# Calculated volume per atom, density and lattice parameter b for crystals of space group P2/m that contain carbon

For 7 crystals of space group P2/m that contain carbon, volume per atom, density and lattice parameter b were calculated with SevenNet-0 in SevenNet, and the table gives the results. Unlike the other columns, mean atomic mass is taken from the formula, not calculated.

| crystal | volume per atom (Å³) | mean atomic mass (u) | density (g/cm³) | b (Å) |
|---|---|---|---|---|
| MgZnB4C4 | 9.38 | 18.10 | 3.203 | 2.77 |
| MgCdB4C4 | 10.34 | 22.80 | 3.663 | 2.77 |
| MgPbB4C4 | 11.60 | 32.28 | 4.622 | 2.80 |
| Nb2Mo2CN3 | 10.76 | 53.97 | 8.328 | 3.07 |
| CrMoSe2C2 | 14.68 | 54.99 | 6.220 | 3.11 |
| HfTaC2 | 11.81 | 95.87 | 13.475 | 3.22 |
| ZrHfCN | 12.44 | 73.93 | 9.869 | 3.28 |

Of all entries, CrMoSe2C2 has the largest volume per atom (14.68 Å³) and MgZnB4C4 the smallest (9.38 Å³). Broadly, volume per atom rises with lattice parameter b. An exception is Nb2Mo2CN3. Its lattice parameter b, 3.07 Å, is larger than that of MgPbB4C4, 2.80 Å, but its volume per atom, 10.76 Å³, is smaller than the 11.60 Å³ of MgPbB4C4. The volume per atom averages 10.44 Å³ among the 3 crystals that contain boron and 12.42 Å³ among the rest.